For 12 crystals that contain gallium, the table shows the minimum direct gaps. These were obtained from HSEsol calculations in the unnamed plane-wave code. All structures had first been relaxed with PBE. The mean atomic mass depends only on the formula, not on the calculations.

\begin{tabular}{lrrr}
\hline
crystal & structure & minimum direct gap (eV) & mean atomic mass (u) \\
\hline
GaN & rock salt & 3.57 & 41.9 \\
AlGa2In3P6 & Cm & 1.54 & 58.1 \\
YScGaN3 & C2/c & 1.96 & 40.9 \\
GaIn2P3 & Cm & 1.36 & 65.4 \\
Ga3InN4 & P3m1 & 1.64 & 47.5 \\
AlGaIn2O6 & R3 & 3.49 & 42.2 \\
GaInAs2 & P-4m2 & 0.28 & 83.6 \\
YScGa2N4 & Cm & 2.34 & 41.2 \\
Sc3GaN4 & I4/mmm & 1.58 & 32.6 \\
ScGaO3 & R32 & 5.32 & 32.5 \\
ScAlGaN3 & C2/c & 3.49 & 30.6 \\
ScGaN2 & R-3m & 2.39 & 35.7 \\
\hline
\end{tabular}

As a tendency, the minimum direct gap is smaller in crystals whose mean atomic mass is higher. This does not hold for every pair. AlGaIn2O6 does not fit the pattern when set beside Sc3GaN4. Its mean atomic mass is higher (42.2 u against 32.6 u). Its minimum direct gap is larger (3.49 eV against 1.58 eV).

These calculations do not show whether all of these crystals can be made. Some exist only on paper.